## Results for crystals of space group Cm: longitudinal speed of sound, bulk modulus and Debye temperature

The table lists the longitudinal speed of sound, bulk modulus and Debye temperature of 11 crystals of space group Cm, calculated with PET-OMAD-S+D3(BJ) in UPET.

```
crystal      longitudinal speed of sound (km/s)  bulk modulus (GPa)  elastic Debye temperature (K)
AlGaInSb3                                 3.937                  52                            226
ScGa2In3As6                               4.003                  60                            216
AlGaInAs3                                 4.588                  66                            284
AlGaInP3                                  5.721                  80                            366
YAl2In2N5                                 6.342                 152                            432
AlGa3InN5                                 6.836                 186                            582
AlGaInN3                                  6.963                 174                            541
Sc5GaIn2N8                                7.946                 206                            688
Y2ScAlN4                                  7.994                 180                            684
YSc4InN6                                  8.218                 194                            720
YSc5GaN7                                  8.624                 197                            767
```

The highest bulk modulus in the table belongs to Sc5GaIn2N8 (206 GPa), the lowest to AlGaInSb3 (52 GPa). As a tendency, the Debye temperature grows with the bulk modulus across these crystals. Against this tendency, ScGa2In3As6 combines a higher bulk modulus than AlGaInSb3 (60 GPa against 52 GPa) with a Debye temperature that is lower (216 K against 226 K). In the series AlGaInN3 174 GPa, AlGaInP3 80 GPa, AlGaInAs3 66 GPa, AlGaInSb3 52 GPa, one element moves down its group, and the bulk modulus falls at each step.